# Worked example: the mean nearest-neighbour distance and ionisation energy of films with (001) faces

We begin with a table of 10 films with (001) faces. It shows the mean nearest-neighbour distance and ionisation energy of each crystal, calculated in VASP with PBEsol.

| crystal | crystal structure | film | mean nearest-neighbour distance (Å) | ionisation energy (eV) |
|---|---|---|---|---|
| GeSnO4(001) | I4_1/a | 8.0 Å | 1.84 | 7.865 |
| ZnF2(001) | rutile | 4.7 Å | 1.88 | 7.772 |
| ZrO2(001) | P2_1/c | 7.8 Å | 2.00 | 7.163 |
| BeO(001) | P4_2/mnm | 4.0 Å | 1.58 | 6.734 |
| NiWO4(001) | P2/c | 9.8 Å | 1.86 | 6.341 |
| TaSeN(001) | P2_1/c | 5.6 Å | 2.11 | 5.653 |
| Sc3Al2N5(001) | – | 11 Å, Al at the surface | 2.10 | 5.374 |
| CaSe(001) | rock salt | 8.8 Å | 2.90 | 4.766 |
| Ba2SnO4(001) | I4/mmm | 13.3 Å | 2.26 | 3.782 |
| Sc2Al3N5(001) | – | 10 Å, Sc at the surface | 2.02 | 2.498 |

Broadly speaking, the mean nearest-neighbour distance decreases as the ionisation energy increases in this set, so that a higher ionisation energy generally means a smaller mean nearest-neighbour distance. The trend does not hold for ZnF2(001) and BeO(001). Although the ionisation energy of ZnF2(001) is higher (7.772 eV compared with 6.734 eV), its mean nearest-neighbour distance of 1.88 Å is larger than the 1.58 Å of BeO(001). The mean nearest-neighbour distance ranges from 1.58 Å for BeO(001) to 2.90 Å for CaSe(001).